## Comparing lattice parameter a, minimum direct gap and maximum zone-centre phonon frequency without LO shift among crystals of space group Pm-3m

For 8 crystals of space group Pm-3m, the lattice parameter a, minimum direct gap and maximum zone-centre phonon frequency without LO shift were computed with LDA. The program used was VASP. The table summarises the results.

| crystal | a (Å) | minimum direct gap (eV) | max. phonon at Γ, no LO shift (cm⁻¹) |
|---|---|---|---|
| Sc3AlN4 | 4.360 | 0.2 | 572.18 |
| K3ClO | 5.005 | 0.9 | 298.63 |
| Sc3InN4 | 4.487 | 0.6 | 544.67 |
| Na3ClO | 4.386 | 2.2 | 446.41 |
| Li3ClO | 3.786 | 4.7 | 602.78 |
| Li3BrO | 3.882 | 4.3 | 509.19 |
| Li3OF | 3.596 | 5.5 | 812.59 |
| Al3InN4 | 4.224 | 3.3 | 753.25 |

Of the crystals in the table, Li3OF has the largest minimum direct gap, 5.5 eV, and Sc3AlN4 has the smallest, 0.2 eV. There is a general tendency for the minimum direct gap to be smaller where the lattice parameter a is larger. Not every crystal fits this picture. For K3ClO the lattice parameter a is 5.005 Å, which is larger than the 4.360 Å of Sc3AlN4, but for Sc3AlN4 the minimum direct gap is 0.2 eV, and that of K3ClO, 0.9 eV, is larger. The 3 crystals that contain lithium have a mean minimum direct gap of 4.8 eV, while the others have a mean of 1.4 eV.